Below are the minimum optical phonon frequency, density, elastic constant C44 and bulk modulus for 12 crystals that contain yttrium. I obtained every value from MACE-MPA-0 calculations run in MACE.

```
crystal,min. optical phonon at Γ (cm⁻¹),density (g/cm³),C44 (GPa),bulk modulus (GPa)
Y2ScAlN4 (R-3m),99.9,5.158,110.6,185.8
YSc2InN4 (I4/mmm),150.6,5.711,125.8,184.5
YScGaN3 (P3m1),63.1,5.715,74.5,171.0
YAlInN3 (P3m1),90.7,6.242,68.1,166.1
Y3AlO6 (R3),149.9,4.973,71.1,150.5
YTiSO6 (P312),124.5,4.341,61.6,143.2
NdYO3 (P3m1),111.9,6.311,69.6,130.4
Ba2YTaO6 (P4/mmm),-232.5,6.737,54.5,126.6
Ba2YNbO6 (P4/mmm),-285.8,5.778,49.8,122.0
Y2SeC (R-3m),130.5,5.506,72.0,100.5
YBiO4 (I4_1/amd),11.2,6.173,34.4,97.9
BaYAu2O5 (P4/mmm),34.5,8.369,10.6,92.7
```

Broadly, a crystal with a higher elastic constant C44 also has a higher minimum optical phonon frequency in these results. The trend does not hold for YScGaN3 and YTiSO6. Although the elastic constant C44 of YScGaN3 is higher (74.5 GPa compared with 61.6 GPa), its minimum optical phonon frequency of 63.1 cm⁻¹ is lower than the 124.5 cm⁻¹ of YTiSO6. I find the highest minimum optical phonon frequency for YSc2InN4, at 150.6 cm⁻¹, and the lowest minimum optical phonon frequency for Ba2YNbO6, at -285.8 cm⁻¹.

Negative numbers in this phonon table stand for imaginary frequencies. Each one tells me that the structure, as given, is not stable.